For 10 crystals of four elements, the net spin moments per atom were calculated with BLYP using SIESTA. The results are tabulated below. Structures used here came from an earlier relaxation with PBE. The mean atomic mass was added from the formula and did not come from the calculations.

| crystal | structure | mean atomic mass (u) | net moment per atom (μB) |
|---|---|---|---|
| VCr2AlO6 | R3 | 28 | 0.8 |
| VMn2AlO6 | R3 | 28 | 1.0 |
| Cr4AlCuS8 | F-43m | 40 | 0.9 |
| VNi2RuSi8 | P4/mmm | 41 | 0.1 |
| VCr4CuS8 | F-43m | 41 | 0.7 |
| Ba2ZrMnO6 | P4/mmm | 52 | 0.3 |
| Hf2TiNbO8 | C2/m | 52 | 0.1 |
| Ba2MnSnO6 | P4/mmm | 54 | 0.3 |
| V2CoNiGe2 | P-4m2 | 61 | 0.2 |
| MnZnPI | Cm | 70 | 0.0 |

Crystals with a higher mean atomic mass mostly had a smaller net spin moment per atom. One case ran the other way: Ba2MnSnO6, with the higher mean atomic mass (54 u against 41 u for VNi2RuSi8), had a net spin moment per atom of 0.3 μB, larger than the 0.1 μB of VNi2RuSi8. The net spin moment per atom was largest for VMn2AlO6 (1.0 μB) and smallest for MnZnPI (0.0 μB).